Here we have 10 films that contain germanium. Their work function and mean nearest-neighbour distance were computed with r2SCAN, using the unnamed plane-wave code.

```
crystal          crystal structure                     film  work function (eV)  mean nearest-neighbour distance (Å)
ZrTiSi3Ge(100)                  C2                   10.9 Å               4.022                               2.5335
Si3Ge4C(11-20)                 R3m                    9.4 Å               4.778                               2.2116
ThGe2(001)                       –  10 Å, Th at the surface               3.542                               2.7405
BaMg2Ge2(100)               I4/mmm                    9.2 Å               3.044                               2.8035
La3ScGe3(11-20)              P-6m2                    4.7 Å               2.825                               2.8323
WSiGe(010)                    Pmmn                   16.1 Å               4.543                               2.5964
HfCo4Ge6(100)                I-42m                    9.2 Å               4.536                               2.3312
ZrPtGe2(100)                Pmn2_1                    4.1 Å               4.588                               2.6199
ScAgGe(10-10)                P-62m                   15.7 Å               4.163                               2.6888
TiSiGe(100)                   C2/c                    6.4 Å               4.310                               2.5586
```

The mean nearest-neighbour distance and the work function tend to move in opposite directions: where the mean nearest-neighbour distance is larger, the work function is mostly smaller. The tendency does not hold for ZrPtGe2(100) compared with ZrTiSi3Ge(100). Although the mean nearest-neighbour distance of ZrPtGe2(100) is larger, at 2.6199 Å against 2.5335 Å, its work function of 4.588 eV is larger than the 4.022 eV of ZrTiSi3Ge(100). Of all entries, La3ScGe3(11-20) has the largest mean nearest-neighbour distance, at 2.8323 Å, and Si3Ge4C(11-20) the smallest, at 2.2116 Å.